# Results of a calculation of maximum zone-centre phonon frequency without LO shift, volume per atom, elastic constant C33 and Poisson's ratio for crystals of space group R3 that contain selenium

For this numerical experiment the maximum zone-centre phonon frequency without LO shift, volume per atom, elastic constant C33 and Poisson's ratio of 7 crystals of space group R3 that contain selenium were calculated with PET-MAD-S 1.6, using UPET 0.3.1, and the results are collected in the following table.

\begin{tabular}{lrrrr}
\hline
crystal & max. phonon at Γ, no LO shift (cm⁻¹) & volume per atom (Å³) & C33 (GPa) & Poisson's ratio \\
\hline
K6TaNbSe8 & 320.52 & 32.59 & 28.7 & 0.3272 \\
K6NbVSe8 & 380.98 & 31.88 & 29.1 & 0.3675 \\
K6NbAsSe8 & 324.84 & 32.14 & 28.0 & 0.3397 \\
Ge7Te6Se & 178.26 & 27.40 & 27.8 & 0.1940 \\
Al2GaInSe6 & 302.68 & 21.99 & 124.8 & 0.3283 \\
ZrCdAu6Se6 & 238.07 & 25.37 & 65.7 & 0.2898 \\
K6NbPSe8 & 414.22 & 31.91 & 27.8 & 0.3689 \\
\hline
\end{tabular}

On the whole, the maximum zone-centre phonon frequency without LO shift is higher where the Poisson's ratio is higher, even if not every pair of crystals follows this pattern. One pair that departs from this trend is Al2GaInSe6 and K6TaNbSe8. Although the Poisson's ratio of Al2GaInSe6 is higher (0.3283 compared with 0.3272), its maximum zone-centre phonon frequency without LO shift of 302.68 cm⁻¹ is lower than the 320.52 cm⁻¹ found for K6TaNbSe8. Averaged over the 4 crystals that contain niobium, the maximum zone-centre phonon frequency without LO shift comes to 360.14 cm⁻¹, compared with 239.67 cm⁻¹ for the others. The maximum zone-centre phonon frequency without LO shift spans a range from 178.26 cm⁻¹ for Ge7Te6Se up to 414.22 cm⁻¹ for K6NbPSe8.

The calculations leave open whether each crystal can be made in practice, and some of them exist only on paper.